For 11 crystals of space group P6_3/mmc that contain fluorine, the band gap and mean nearest-neighbour distance given here come from PBEsol calculations run in Quantum ESPRESSO 7.5. Mean atomic masses are taken from the formulas, not from the calculations.

```
crystal  band gap (eV)  mean nearest-neighbour distance (Å)  mean atomic mass (u)
MgF2              5.57                               1.9225                 20.77
NaF               5.52                               2.2568                 20.99
SrClF             5.44                               2.6340                 47.36
SrBrF             4.85                               2.6881                 62.17
CsF               4.73                               2.8658                 75.95
SrIF              3.59                               2.7744                 77.84
LaSeF             1.57                               2.6600                 78.96
CuF               0.00                               2.0165                 41.27
LiNbF3            0.00                               1.8701                 31.37
AgF               0.00                               2.3691                 63.43
LiTaF3            0.00                               1.8723                 48.98
```

The mean nearest-neighbour distance of CsF, 2.8658 Å, is the largest mean nearest-neighbour distance listed, while that of LiNbF3, 1.8701 Å, is the smallest mean nearest-neighbour distance. A higher mean atomic mass generally goes with a larger mean nearest-neighbour distance across these crystals.

LiTaF3 and NaF go against this tendency: LiTaF3 has the higher mean atomic mass (48.98 u against 20.99 u), yet its mean nearest-neighbour distance is smaller (1.8723 Å against 2.2568 Å). The mean nearest-neighbour distance increases steadily through SrClF 2.6340 Å, SrBrF 2.6881 Å, SrIF 2.7744 Å, where a single element descends its group.